Listed below are 20 crystals that contain barium together with their maximum zone-centre phonon frequency without LO shift, effective hole mass and volume per atom. All values were obtained from PBEsol calculations performed in GPAW.

| crystal | structure | max. phonon at Γ, no LO shift (cm⁻¹) | hole mass (mₑ) | volume per atom (Å³) |
|---|---|---|---|---|
| BaSrTi2O6 | Fm-3m | 787 | 1.112 | 12.255 |
| BaLiP | P-62m | 288 | 0.273 | 25.135 |
| BaGeO3 | Amm2 | 721 | 1.412 | 13.833 |
| Ba2TiPbO6 | P4/mmm | 709 | 1.191 | 14.114 |
| BaSe | rock salt | 108 | 0.437 | 35.372 |
| BaLiBi | P6_3/mmc | 322 | 0.106 | 32.421 |
| Ba3SeO2 | P-3m1 | 340 | 0.694 | 25.056 |
| BaMgSe2 | R-3m | 235 | 0.330 | 27.207 |
| BaNa2S2 | P-3m1 | 220 | 0.918 | 26.500 |
| Ba2SrSO6 | Fm-3m | 740 | 1.939 | 13.543 |
| BaPCl | Cc | 286 | 1.074 | 29.707 |
| BaTe | rock salt | 96 | 0.353 | 42.026 |
| Ba3GeS4 | Pm-3m | 213 | 0.542 | 29.489 |
| BaHfS3 | cubic perovskite | 347 | 0.550 | 24.301 |
| BaTiO3 | P4mm | 518 | 1.124 | 12.756 |
| Ba2SnS3 | P-3m1 | 236 | 1.571 | 29.334 |
| BaTiO3 | cubic perovskite | 467 | 1.099 | 12.629 |
| Ba3GeSe4 | P4/mmm | 192 | 0.514 | 32.539 |
| BaSeS3 | P2_1/m | 381 | 0.607 | 25.880 |
| BaO | rock salt | 95 | 0.974 | 21.006 |

Ba2SrSO6 shows the largest effective hole mass in the set, 1.939 mₑ, while BaLiBi shows the smallest, 0.106 mₑ. As a tendency, the effective hole mass is smaller for crystals whose volume per atom is larger.

Ba2SnS3 and BaO run against the tendency: with a volume per atom of 29.334 Å³ against 21.006 Å³, Ba2SnS3 has the larger volume per atom, whereas its effective hole mass, 1.571 mₑ against 0.974 mₑ, is larger. Ba3GeS4 and Ba2SnS3 have nearly the same volume per atom (29.489 Å³ and 29.334 Å³) but clearly different values of the effective hole mass (0.542 mₑ and 1.571 mₑ). Averaged over the 8 crystals that contain oxygen, the effective hole mass is 1.193 mₑ, while the remaining crystals average 0.606 mₑ.